**Results for films with (110) faces that contain cobalt: surface energy, density of states near the Fermi level and work function**

This table lists the surface energy, density of states near the Fermi level and work function of 16 films with (110) faces that contain cobalt, calculated with PBEsol in the unnamed plane-wave code.

```
crystal,crystal structure,film,surface energy (J/m²),DOS within 0.2 eV of the Fermi level (states/eV per atom),work function (eV)
ThGa4Co(110),Cmcm,8.0 Å,1.51,0.62,3.79
Al2CoAg(110),P4/mmm,6.0 Å,1.67,0.71,4.79
CoGe(110),C2/m,10.6 Å,1.81,0.78,4.79
CoSi2(110),fluorite,5.6 Å,1.96,0.49,4.95
CoRuSi4(110),C2/m,10.7 Å,2.02,0.41,4.82
FeCo2Pt(110),Pmmm,6.3 Å,2.21,1.13,5.21
Al2GaCo3(110),P4/mmm,4.0 Å,2.30,1.50,4.76
MnGaCo2(110),Heusler,4.0 Å,2.43,1.23,4.68
Al5CoRu4(110),P4/mmm,8.3 Å,2.50,0.99,4.82
CoNiRu2(110),Pmmm,8.4 Å,2.51,1.38,5.24
FeCo2Ni3(110),P4mm,6.9 Å,2.78,1.24,4.83
Fe2CoNiB2(110),Fmm2,7.1 Å,2.84,0.82,4.63
Ta5CoMo4(110),P4/mmm,9.0 Å,2.85,0.84,4.73
Fe5Co2Ni3(110),P2/m,8.5 Å,2.86,0.98,4.55
MnFe2Co(110),P4/mmm,3.9 Å,2.96,1.42,4.88
Mn2Fe2Co(110),C2/m,11.1 Å,3.17,1.42,4.44
```

In this table, the surface energy and the work function don't seem to be related in any clear way. Among these, CoNiRu2(110) has the largest work function (5.24 eV) and ThGa4Co(110) has the smallest work function (3.79 eV). On average, the work function is 4.41 eV for the 3 crystals that contain gallium and 4.82 eV for the rest.